Using the unnamed code at the PBEsol level, we obtain the volume per atom, density and formation energy of 18 crystals that contain tellurium, listed in the table. The column for the mean atomic mass follows from each formula and needs no calculation.

| crystal | volume per atom (Å³) | mean atomic mass (u) | density (g/cm³) | formation energy (eV/atom) |
|---|---|---|---|---|
| RbLuTe2 (I4/mcm) | 36.939 | 128.9 | 5.79 | -1.1113 |
| Ba3Zr2Te7 (I4/mmm) | 36.003 | 124.0 | 5.72 | -1.2233 |
| Hg4Te3Se (P-43m) | 33.044 | 158.0 | 7.94 | -0.1548 |
| Sn2Pb2Te3Se (Pmmm) | 31.063 | 139.2 | 7.44 | -0.3592 |
| Ge2BiSbTe5 (P1) | 30.689 | 123.8 | 6.70 | -0.0824 |
| Zn3CdTe4 (P-4m2) | 29.383 | 102.4 | 5.79 | -0.3876 |
| BaCu2PbTe4 (Imma) | 28.748 | 122.8 | 7.09 | -0.5194 |
| GeSnTe2 (Fd-3m) | 28.376 | 111.6 | 6.53 | -0.1836 |
| Ga3InTe4 (I-42m) | 27.364 | 104.3 | 6.33 | -0.1859 |
| Zn2HgTe3 (I2_12_12_1) | 26.819 | 119.0 | 7.37 | -0.2003 |
| Sn4Te3S5 (R3m) | 26.726 | 84.8 | 5.27 | -0.2834 |
| TeSe (Imma) | 26.584 | 103.3 | 6.45 | 0.0736 |
| GaAgTe2 (P3m1) | 26.371 | 108.2 | 6.81 | -0.0845 |
| Sn4TeS3 (R-3m) | 25.352 | 87.3 | 5.72 | -0.4111 |
| LiTa2AgTe6 (C2/m) | 24.679 | 124.2 | 8.36 | -0.3597 |
| Ag2GeTeS2 (Imm2) | 24.354 | 80.0 | 5.46 | -0.1646 |
| Sc2GeTe2S2 (Imm2) | 24.000 | 68.8 | 4.76 | -1.0449 |
| HfTe (NiAs type) | 22.509 | 153.0 | 11.29 | -0.6700 |

The formation energy is highest for TeSe, at 0.0736 eV/atom, and lowest for Ba3Zr2Te7, at -1.2233 eV/atom. In this table the density and the formation energy show no clear relation. Close values of the density (5.72 g/cm³ for Ba3Zr2Te7, 5.79 g/cm³ for Zn3CdTe4) do not bring close values of the formation energy, which are -1.2233 eV/atom and -0.3876 eV/atom.